## Worked example: band gaps of crystals that contain nitrogen

For this exercise, 8 crystals that contain nitrogen were calculated with LDA in FLEUR, and the table gives their band gaps. The atomic positions and cell shapes come from an earlier relaxation with rev-vdW-DF2. Unlike the other columns, the mean atomic mass comes straight from the formula and not from the calculations.

| crystal | structure | band gap (eV) | mean atomic mass (u) |
|---|---|---|---|
| BN | wurtzite | 5.0 | 12.41 |
| AlB3N4 | Pm | 2.6 | 14.43 |
| GaN | P-6m2 | 1.2 | 41.87 |
| AsN | Cmc2_1 | 1.2 | 44.46 |
| Ge2IN | Pmn2_1 | 0.8 | 71.54 |
| Sn6N | P-31c | 0.0 | 103.75 |
| InBAsN | P3m1 | 0.0 | 53.64 |
| AlBPN | P3m1 | 0.0 | 20.69 |

Here the mean atomic mass and the band gap tend to move in opposite directions. Not every pair follows this. Although AsN has a higher mean atomic mass than AlBPN (44.46 u against 20.69 u), its band gap is larger (1.2 eV against 0.0 eV).

Keep in mind that LDA tends to give band gaps smaller than those measured.